## Crystals of space group Amm2, computed minimum direct gaps

The table below lists the minimum direct gaps of 7 crystals of space group Amm2, calculated with DD-r2SCANH in VASP. The crystal structures were relaxed beforehand with PBEsol. The column for mean atomic mass requires no calculation of the kind described above. It is determined by the formula.

| crystal | minimum direct gap (eV) | mean atomic mass (u) |
|---|---|---|
| NbAlF8 | 9.9 | 27 |
| CaTiO3 | 4.9 | 27 |
| ScNbF8 | 8.4 | 29 |
| SrTiO3 | 4.1 | 37 |
| NbTlF8 | 6.3 | 45 |
| BaTiO3 | 4.3 | 47 |
| PbTiO3 | 3.6 | 61 |

NbAlF8 shows the largest minimum direct gap, 9.9 eV, whereas PbTiO3 shows the smallest, 3.6 eV. Crystals with a higher mean atomic mass tend to have a smaller minimum direct gap. The tendency does not hold for ScNbF8 and CaTiO3. Although the mean atomic mass of ScNbF8 is higher (29 u, compared with 27 u), its minimum direct gap of 8.4 eV is larger than the 4.9 eV of CaTiO3. Averaged over the 3 crystals that contain niobium, the minimum direct gap is 8.2 eV. For the others the average is 4.2 eV.